**Young's modulus, elastic constant C11 and volume per atom for a set of crystals that contain nitrogen**

Below are 15 crystals that contain nitrogen. Their Young's modulus, elastic constant C11 and volume per atom were calculated using PET-OMat-S as implemented in UPET 0.3.1.

| crystal | structure | Young's modulus (GPa) | C11 (GPa) | volume per atom (Å³) |
|---|---|---|---|---|
| ZrNb4VN6 | P3m1 | 238.69 | 337.24 | 10.901 |
| ScAlN2 | P4/mmm | 390.67 | 454.16 | 10.209 |
| Ni4N | Pm-3m | 173.32 | 337.00 | 10.309 |
| ScGa5N6 | P-4m2 | 208.26 | 310.99 | 12.231 |
| TiTa4N5 | P-6m2 | 513.25 | 609.27 | 10.742 |
| MgGeN2 | P-6m2 | 169.50 | 184.70 | 11.387 |
| TiTa2WC2N2 | P3m1 | 393.34 | 460.65 | 10.886 |
| Ta4Nb2C3N3 | P-62m | 462.59 | 547.40 | 11.302 |
| TaFeN2 | P-6m2 | 201.57 | 510.43 | 10.257 |
| KLiSnN2 | P-4m2 | 56.16 | 120.86 | 17.620 |
| Al4Ga3As2N5 | R3m | 102.13 | 189.87 | 14.065 |
| Hf5GeN8 | R-3m | 188.89 | 349.31 | 12.898 |
| YScAl2N4 | R3m | 308.69 | 378.42 | 10.754 |
| Ti2VCN2 | I4mm | 427.89 | 490.79 | 9.513 |
| Zr4NbCrN6 | P-3m1 | 325.51 | 415.15 | 11.333 |

Crystals with a higher Young's modulus tend to have a higher elastic constant C11 as well. The tendency does not hold for Zr4NbCrN6 against TaFeN2: the Young's modulus is higher for Zr4NbCrN6 (325.51 GPa against 201.57 GPa), whereas its elastic constant C11 is lower (415.15 GPa against 510.43 GPa). At the top end, TiTa4N5 reaches a Young's modulus of 513.25 GPa, and at the bottom end KLiSnN2 has 56.16 GPa. Averaged over the 3 crystals that contain titanium, the Young's modulus is 444.83 GPa. For the others it is 235.50 GPa.